Table of distance to the site's neighbours and change in volume per atom for point defects in crystals that contain indium

Calculated values (PBEsol, VASP) of the distance to the site's neighbours and change in volume per atom for 14 point defects in crystals that contain indium follow.

```
crystal     crystal structure                                                               defect  mean distance to neighbours (Å)  change in volume (%)
InAlN2                   P3m1                                                             16.7% Zn                           2.0106                -2.756
Al3InSbP3                Pmm2                                           Ge-doped, cell of 32 atoms                           2.3989                -1.309
LiInTe2                 I-42d                                           Ga-doped, cell of 32 atoms                           2.6296                -1.220
InCuSe2                 I-42d                                            P-doped, cell of 32 atoms                           2.3570                -1.071
In2Hg5Te8               I-4m2                                           Ag-doped, cell of 30 atoms                           2.7207                -0.839
GaInP2                   P3m1                                           Mg-doped, cell of 32 atoms                           2.4809                -0.536
InAg3                    Cmmm  Zn-doped, +0.5% biaxial strain in the (110) plane, cell of 32 atoms                           2.9094                -0.157
GaInSbP                   R3m                                                             14.3% Cd                           2.6699                 0.068
Ga3In2As4P                R3m                                           Si-doped, cell of 30 atoms                           2.4315                 0.122
In2CS                     R3m                                                             7.14% Hg                           2.2614                 0.388
Sc3InN4                I4/mmm                                                              6.25% C                           2.2722                 0.653
AlGaInN3                 P3m1                                                              8.33% C                           2.2056                 0.898
Al2GaInN4               P-42m                                           Pb-doped, cell of 32 atoms                           2.2734                 3.505
In2SeS2                    Cc                                                               25% Br                           2.9741                 7.207
```

Knowing the change in volume per atom of a crystal in this table says little about its distance to the site's neighbours.